## Calculated electron affinity and effective electron mass of sheets that contain sulfur

Values of electron affinity and effective electron mass were computed with PBE in CP2K 2026.2 for 7 sheets that contain sulfur. They are listed below. The geometries were taken from earlier relaxations with PBE+D3(BJ).

```
crystal             form  electron affinity (eV)  electron mass (mₑ)
HfPt2S6         2 layers                    4.91                0.91
WTeS        single layer                    3.34                0.62
PtSnSe2S2   single layer                    4.67                0.50
W2SeS3      single layer                    3.62                0.39
HfSeS           2 layers                    5.24                0.39
ZrHf3Se4S4      2 layers                    5.24                0.36
ZrHf3Se7S       2 layers                    5.25                0.32
```

The effective electron mass is largest for HfPt2S6 (0.91 mₑ) and smallest for ZrHf3Se7S (0.32 mₑ). For most crystals in the table, a larger effective electron mass corresponds to a smaller electron affinity. One exception is HfPt2S6. Its effective electron mass is larger than that of W2SeS3 (0.91 mₑ against 0.39 mₑ), but its electron affinity, 4.91 eV, is larger than that of W2SeS3, 3.62 eV.